I calculated the formation energy, volume per atom and shear modulus of 12 crystals of four elements with PET-OMat-S, using UPET, and the table lists the results.

| crystal | formation energy (eV/atom) | volume per atom (Å³) | shear modulus (GPa) |
|---|---|---|---|
| Hf2Ti2VN5 (I4mm) | -1.620 | 10.452 | 140 |
| MgBe3HgS5 (R3m) | -0.824 | 18.268 | 36 |
| Mg2Cd4Te3S3 (P3m1) | -0.715 | 30.023 | 14 |
| Al2Ga3InN6 (Cm) | -0.703 | 12.017 | 101 |
| Be2Cd3TeS4 (I-4m2) | -0.621 | 22.509 | 17 |
| Mg3SiGe2N6 (P31c) | -0.583 | 11.906 | 77 |
| Al3InAg4Se8 (C2) | -0.572 | 26.166 | 16 |
| BaFeCuAs2 (I-4m2) | -0.482 | 21.139 | 28 |
| ScAlCdAu (F-43m) | -0.391 | 19.103 | 19 |
| MnCoNiPt (Pmmm) | -0.170 | 12.519 | 97 |
| Co5IrWMo (Amm2) | -0.126 | 12.144 | 133 |
| HfTa2Si9C12 (P31m) | -0.088 | 11.579 | 79 |

On the whole, the shear modulus is lower where the volume per atom is larger. The tendency does not hold for Co5IrWMo and HfTa2Si9C12: with 12.144 Å³ the volume per atom of Co5IrWMo is larger than the 11.579 Å³ of HfTa2Si9C12, while the shear modulus of Co5IrWMo, 133 GPa, is higher than that of HfTa2Si9C12, 79 GPa. Taking only the 3 crystals that contain cadmium, I get a mean shear modulus of 17 GPa. For the rest the mean is 79 GPa. Mg3SiGe2N6 and Co5IrWMo have nearly the same volume per atom, 11.906 Å³ and 12.144 Å³, but clearly different shear moduli: 77 GPa and 133 GPa. I find the highest shear modulus for Hf2Ti2VN5 and the lowest for Mg2Cd4Te3S3, at 140 GPa and 14 GPa respectively.